Computed electron affinity, band gap and ionisation energy for films that contain oxygen

The table below lists the electron affinity, band gap and ionisation energy of 7 films that contain oxygen, as calculated with vdW-DF3-opt1 in Quantum ESPRESSO 7.5. The geometries were taken from an earlier relaxation with HSE06.

```
crystal,crystal structure,film,electron affinity (eV),band gap (eV),ionisation energy (eV)
Zn2GaNO2(100),Cmc2_1,14.4 Å,4.54,1.26,5.807
Pb3O4(100),Pbam,17.0 Å,4.88,1.34,6.224
Bi2SO2(001),Pnnm,7.6 Å,3.47,1.70,5.178
InBiO3(11-20),R3c,11.7 Å,3.90,2.43,6.333
TiO2(110),Pbcn,10.5 Å,4.76,2.68,7.446
MgTiO3(11-20),R3c,10.1 Å,4.23,2.97,7.202
HfGeO4(101),I4_1/a,8.8 Å,3.13,3.22,6.349
```

Of the crystals in the table, HfGeO4(101) has the largest band gap, at 3.22 eV, and Zn2GaNO2(100) has the smallest, at 1.26 eV. The data indicate that band gap and ionisation energy tend to increase together. A larger band gap is mostly accompanied by a higher ionisation energy. This does not hold for HfGeO4(101) and TiO2(110). The band gap is 3.22 eV for HfGeO4(101) and 2.68 eV for TiO2(110), whereas the ionisation energy is 6.349 eV for HfGeO4(101) and 7.446 eV for TiO2(110), so that the ionisation energy of HfGeO4(101) is lower.